### Table of effective hole mass, effective electron mass and band gap for sheets that contain selenium

This table collects calculated effective hole mass, effective electron mass and band gap for 7 sheets that contain selenium. The method throughout is rev-vdW-DF2, and the program is CP2K. The crystal structures were relaxed beforehand with PBE+D3(BJ), a different method from the one used for the values here.

```
crystal,form,hole mass (mₑ),electron mass (mₑ),band gap (eV)
HfSe2,single layer,0.2,0.301,0.616
ZrSeS,2 layers,0.2,0.411,0.498
WMoTeSe3,single layer,0.6,0.542,1.349
ZnSnSe2,2 layers,1.0,0.430,0.566
WSeS,2 layers,1.1,0.611,0.987
W2MoSe3S3,2 layers,1.1,0.800,1.160
MoSe2,2 layers,1.2,0.672,1.101
```

The effective electron mass and the effective hole mass tend to go together here. Where the effective electron mass is larger, the effective hole mass is mostly larger as well. One exception is WMoTeSe3. Its effective electron mass is larger than that of ZnSnSe2 (0.542 mₑ against 0.430 mₑ), yet its effective hole mass is smaller (0.6 mₑ against 1.0 mₑ).